## Bulk modulus, Young's modulus, mean nearest-neighbour distance and density of crystals that contain carbon

The bulk modulus, Young's modulus, mean nearest-neighbour distance and density listed here for 8 crystals that contain carbon are calculated values. We obtained them with MACE-MPA-0 in MACE 0.3.16.

| crystal | bulk modulus (GPa) | Young's modulus (GPa) | mean nearest-neighbour distance (Å) | density (g/cm³) |
|---|---|---|---|---|
| Cs2Rb2CuIrC4 (P3m1) | 30.42 | 37.19 | 2.20 | 4.5 |
| Cu3HgC (Pm-3m) | 117.52 | 87.73 | 2.17 | 10.5 |
| Si4Ge5C3 (Cm) | 101.78 | 112.95 | 1.99 | 4.5 |
| TiNbAsC (P4/mmm) | 195.76 | 241.43 | 2.39 | 6.7 |
| TiCrAlC (P-6m2) | 160.94 | 255.74 | 2.20 | 4.6 |
| Fe4C (Pm-3m) | 231.34 | 270.26 | 2.04 | 7.3 |
| Ti8Al2C3N3 (P-3m1) | 189.20 | 328.26 | 2.20 | 4.6 |
| TaNbC2 (Fd-3m) | 360.59 | 503.59 | 2.24 | 10.9 |

Across the table, a higher bulk modulus tends to go with a higher Young's modulus. Compare Cu3HgC with Si4Ge5C3. Although Cu3HgC has the higher bulk modulus (117.52 GPa, against 101.78 GPa), its Young's modulus of 87.73 GPa is lower than the 112.95 GPa of Si4Ge5C3. Of the crystals listed, TaNbC2 has the highest Young's modulus (503.59 GPa) and Cs2Rb2CuIrC4 the lowest (37.19 GPa).